Below are the heat capacity at 300 K and linear thermal expansion coefficient at 300 K of 20 crystals of the Cu3Au type, all computed with PET-OMAD-S using UPET.

\begin{tabular}{lrr}
\hline
crystal & isobaric heat capacity at 300 K (J/(K·mol of atoms)) & linear thermal expansion at 300 K (×10⁻⁶/K) \\
\hline
Li3Ag & 23.21 & 39 \\
LuAl3 & 24.24 & 26 \\
LaTl3 & 26.02 & 25 \\
TiZn3 & 24.41 & 18 \\
ScAl3 & 22.83 & 15 \\
ZrAl3 & 23.06 & 14 \\
NbZn3 & 24.27 & 14 \\
Cu3Pd & 24.26 & 14 \\
Au3Pt & 25.24 & 13 \\
Ni3Ge & 23.65 & 12 \\
Pt3Sn & 24.96 & 11 \\
Ni3Si & 22.82 & 10 \\
AgMo3 & 24.17 & 10 \\
MgPd3 & 23.95 & 10 \\
AgPt3 & 24.54 & 9 \\
PdRu3 & 24.14 & 9 \\
CuMo3 & 23.81 & 9 \\
IrRu3 & 23.90 & 7 \\
TaIr3 & 24.17 & 6 \\
Al3In & 23.83 & 2 \\
\hline
\end{tabular}

Of all entries, Li3Ag has the largest linear thermal expansion coefficient at 300 K (39 ×10⁻⁶/K) and Al3In the smallest linear thermal expansion coefficient at 300 K (2 ×10⁻⁶/K). Across these crystals, heat capacity at 300 K and linear thermal expansion coefficient at 300 K do not follow each other in any clear way. Compare LuAl3 and AgMo3: nearly equal heat capacity at 300 K (24.24 J/(K·mol of atoms), 24.17 J/(K·mol of atoms)), clearly different linear thermal expansion coefficient at 300 K (26 ×10⁻⁶/K, 10 ×10⁻⁶/K).